### Crystals of space group R3m compared by density, formation energy and mean nearest-neighbour distance

Here are 15 crystals of space group R3m, each with its density, formation energy and mean nearest-neighbour distance. None of these numbers is measured. They come from PET-OMat-S calculations that I ran in UPET.

```
crystal      density (g/cm³)  formation energy (eV/atom)  mean nearest-neighbour distance (Å)
Mg5Se2S3                2.54                     -1.3463                                2.490
Mg4CdTeS4               3.03                     -1.1611                                2.515
ScB4N5                  3.60                     -0.8771                                1.609
GaBP2                   3.68                     -0.1544                                2.081
AlGa3InP5               3.83                     -0.4042                                2.396
VCu3SeS3                4.25                     -0.5873                                2.265
Zn2Cd3S5                4.40                     -0.6862                                2.453
SrMgTeSe                4.58                     -1.4050                                2.977
Al2BiP                  4.59                     -0.1352                                2.488
MnCdTeSe                5.06                     -0.3807                                2.672
Ti4CrFe2Ni              6.51                     -0.2956                                2.543
Hf2Si3Sn2C3             7.18                      0.2590                                2.194
Hg5TeSe2S2              7.38                     -0.1398                                2.659
Hg5Se4S                 7.47                     -0.1759                                2.678
Co2Cu2Pt               11.68                      0.0954                                2.552
```

The formation energies range from -1.4050 eV/atom for SrMgTeSe up to 0.2590 eV/atom for Hf2Si3Sn2C3. I see a general tendency for the density to be higher when the formation energy is higher. It is a tendency, not a law.

GaBP2 and SrMgTeSe break the pattern. With -0.1544 eV/atom, GaBP2 has the higher formation energy (against -1.4050 eV/atom for SrMgTeSe), while its density of 3.68 g/cm³ is lower than the 4.58 g/cm³ of SrMgTeSe. Averaging the formation energy gives -1.3041 eV/atom for the 3 crystals that contain magnesium and -0.2902 eV/atom for all the others.